### Maximum atomic spin moment, mean nearest-neighbour distance and density across crystals of two elements

Here we turn to 7 crystals of two elements. Their maximum atomic spin moment, mean nearest-neighbour distance and density, as calculated with PBEsol in Quantum ESPRESSO 7.5, are listed in the table that follows. The column for the mean atomic mass requires no calculation, as it is given by the formula of each crystal.

| crystal | max. spin moment of an atom (μB) | mean nearest-neighbour distance (Å) | density (g/cm³) | mean atomic mass (u) |
|---|---|---|---|---|
| MnSn2 (I4/mcm) | 2.253 | 2.7338 | 8.6 | 97.5 |
| Co3Ir (P-6m2) | 1.774 | 2.4694 | 13.2 | 92.3 |
| CoAg (NiAs type) | 1.806 | 2.6672 | 10.1 | 83.4 |
| CrSe (wurtzite) | 3.402 | 2.4723 | 4.7 | 65.5 |
| Fe2Ni (Cmme) | 2.460 | 2.4001 | 8.7 | 56.8 |
| MnO2 (Fd-3m) | 2.494 | 1.8960 | 4.5 | 29.0 |
| VO2 (I4/mmm) | 0.709 | 1.7611 | 2.0 | 27.6 |

The mean nearest-neighbour distance is largest for MnSn2, where it reaches 2.7338 Å, and smallest for VO2, where it comes to 1.7611 Å. The table suggests that the mean nearest-neighbour distance generally follows the mean atomic mass: crystals whose mean atomic mass is higher mostly have a mean nearest-neighbour distance that is larger too. The tendency does not hold for Co3Ir and CoAg. With a higher mean atomic mass (92.3 u against 83.4 u), Co3Ir still has a smaller mean nearest-neighbour distance (2.4694 Å against 2.6672 Å).